Summary of formation energy and volume per atom for crystals of space group R3m that contain oxygen

Calculations with MACE-MPA-0 in MACE 0.3.16 gave the formation energy and volume per atom listed here for 12 crystals of space group R3m that contain oxygen.

| crystal | formation energy (eV/atom) | volume per atom (Å³) |
|---|---|---|
| Sn3CO8 | −1.1184 | 23.09 |
| Sn4SeSO6 | −1.2749 | 17.40 |
| MgSO | −1.3912 | 14.40 |
| SrCaIr3O8 | −1.5958 | 13.94 |
| LaLuCO | −1.7074 | 16.42 |
| AlSbO3 | −2.1843 | 12.10 |
| ZrAlIn2BO6 | −2.2663 | 15.77 |
| Ti2GeSnO8 | −2.3619 | 25.18 |
| ZnAl2O4 | −2.6322 | 10.08 |
| ZrSi3O8 | −2.9625 | 20.26 |
| TiSi3O8 | −2.9799 | 18.97 |
| HfSi3O8 | −3.0300 | 20.02 |

At the top of the range in volume per atom stood Ti2GeSnO8 with 25.18 Å³, and at the bottom ZnAl2O4 with 10.08 Å³. Across the table, the formation energy gave no clear indication of the volume per atom. The series TiSi3O8 18.97 Å³, ZrSi3O8 20.26 Å³, HfSi3O8 20.02 Å³ differed in one element only, taken down a group, but the volume per atom showed no steady trend. Whether all of these crystals can be made was not settled by the calculations, and some are known only on paper.